The energy above the bulk and electron affinity of 17 sheets that contain selenium are collected here. Each value is the result of a calculation with r2SCAN+rVV10 in VASP.

```
crystal,form,energy above the bulk (J/m²),electron affinity (eV)
Sb4Se3S3,2 layers,0.3,4.9
Sb4Te3Se3,2 layers,0.3,4.7
GeSn2Se6,single layer,0.3,5.4
Zr2HfSnSe8,2 layers,0.3,5.7
WSe2,2 layers,0.4,3.7
Bi2Se2S,single layer,0.3,5.0
GeSnSeS,2 layers,0.4,3.9
MoSe2,5 layers,0.4,4.2
Ge2Sb2Se5,2 layers,0.3,4.6
VCrP2Se8,single layer,0.3,5.1
Ge4TeSe3,2 layers,0.5,3.6
HfSe2,4 layers,0.3,5.0
SnSe,2 layers,0.5,3.5
Sc2Ge2Se5,2 layers,0.3,4.9
InSe,3 layers,0.2,4.5
PbSe,3 layers,0.5,3.2
Sn3Se3S,2 layers,0.5,4.6
```

- As a rule here, the energy above the bulk is lower in crystals whose electron affinity is larger.
- Compare GeSn2Se6 with InSe. With 5.4 eV against 4.5 eV, GeSn2Se6 has the larger electron affinity. Its energy above the bulk, however, is higher, at 0.3 J/m² against 0.2 J/m².
- The tendency also fails for Sn3Se3S and WSe2. With 4.6 eV against 3.7 eV, Sn3Se3S has the larger electron affinity, but its energy above the bulk is higher: 0.5 J/m² compared with 0.4 J/m² for WSe2.
- At one end of the electron affinity column stands Zr2HfSnSe8 with 5.7 eV. At the other end stands PbSe with 3.2 eV.